## Mean nearest-neighbour distance, minimum direct gap and ionisation energy for a set of films with (100) faces

For 17 films with (100) faces, the mean nearest-neighbour distance, minimum direct gap and ionisation energy were calculated with PBE using GPAW, and the results are collected in the table below.

```
crystal	crystal structure	film	mean nearest-neighbour distance (Å)	minimum direct gap (eV)	ionisation energy (eV)
Cs2PdI6(100)	I4/mmm	4.6 Å	3.00	0.93	5.709
GeTe(100)	Pnma	18.0 Å	2.79	0.73	4.309
Sc2GeTe4(100)	I-4m2	5.9 Å	2.78	1.22	5.001
Bi2Se3(100)	Pnma	17.5 Å	2.78	1.01	5.346
As2Te3(100)	C2/m	20.9 Å	2.74	0.66	4.802
GaInTeSe(100)	C2	8.4 Å	2.64	1.12	4.931
TeSe(100)	C2	22.0 Å	2.58	0.77	5.271
Ga5Sb4As(100)	Imm2	4.3 Å	2.57	1.32	4.925
In2SeS2(100)	C2	9.9 Å	2.54	0.95	5.923
Ga3SbAs2(100)	I-4m2	4.2 Å	2.48	0.97	4.902
GeSe2(100)	Fdd2	12.7 Å	2.37	1.17	5.424
CaCdF4(100)	Pmmn	7.8 Å	2.30	3.83	7.048
CuAgAs2S2(100)	Pmn2_1	5.8 Å	2.27	1.08	4.918
HfO2(100)	Pca2_1	10.5 Å	2.02	4.12	7.023
ZrO2(100)	Pca2_1	5.3 Å	2.01	3.74	7.272
CaTa2O6(100)	P4_2/mnm	7.4 Å	1.95	3.18	7.633
SiO2(100)	P4_12_12	12.7 Å	1.60	2.30	7.254
```

In most cases, a larger mean nearest-neighbour distance is accompanied by a smaller minimum direct gap. Sc2GeTe4(100) departs from this tendency: its mean nearest-neighbour distance is larger than that of In2SeS2(100) (2.78 Å against 2.54 Å), yet its minimum direct gap is larger (1.22 eV against 0.95 eV). A further exception is found for Ga5Sb4As(100) and CuAgAs2S2(100). Although Ga5Sb4As(100) has the larger mean nearest-neighbour distance (2.57 Å against 2.27 Å), its minimum direct gap of 1.32 eV is larger than that of CuAgAs2S2(100), which is 1.08 eV. In mean nearest-neighbour distance, CaCdF4(100) and CuAgAs2S2(100) are almost equal, at 2.30 Å and 2.27 Å. In minimum direct gap, by contrast, they differ distinctly, at 3.83 eV and 1.08 eV.